**Mean nearest-neighbour distance and formation energy of crystals that contain titanium**

This table holds calculated values for 10 crystals that contain titanium. It gives their mean nearest-neighbour distance and formation energy. PBE+D3(BJ) in VASP was used. The mean atomic mass comes from the formula, not from the calculations.

\begin{tabular}{lrrr}
\hline
crystal & mean atomic mass (u) & mean nearest-neighbour distance (Å) & formation energy (eV/atom) \\
\hline
TiCu2P2Cl2 (Fmm2) & 43.97 & 2.22 & -0.391 \\
Ti2BrN2Cl (R3m) & 39.85 & 2.23 & -1.551 \\
Ti2CS2 (I4/mmm) & 34.37 & 2.23 & -0.781 \\
Ti2ReMoS8 (Pmm2) & 52.86 & 2.39 & -1.036 \\
TiSnS4 (C2/m) & 49.14 & 2.47 & -0.888 \\
TiVTe2Se2 (Pm) & 85.33 & 2.57 & -0.700 \\
NaTi3Se6 (P-3m1) & 64.04 & 2.58 & -1.157 \\
ZrTiSe4 (P-6m2) & 75.83 & 2.64 & -1.072 \\
TiNbI8 (C2) & 115.60 & 2.69 & -0.900 \\
HfTiTe10 (Amm2) & 125.20 & 2.86 & -0.371 \\
\hline
\end{tabular}

The mean nearest-neighbour distance is largest for HfTiTe10 (2.86 Å) and smallest for TiCu2P2Cl2 (2.22 Å). Crystals with a higher mean atomic mass mostly have a larger mean nearest-neighbour distance. TiCu2P2Cl2 is an exception. Its mean atomic mass is higher than that of Ti2CS2 (43.97 u against 34.37 u). But its mean nearest-neighbour distance is smaller: 2.22 Å against 2.23 Å.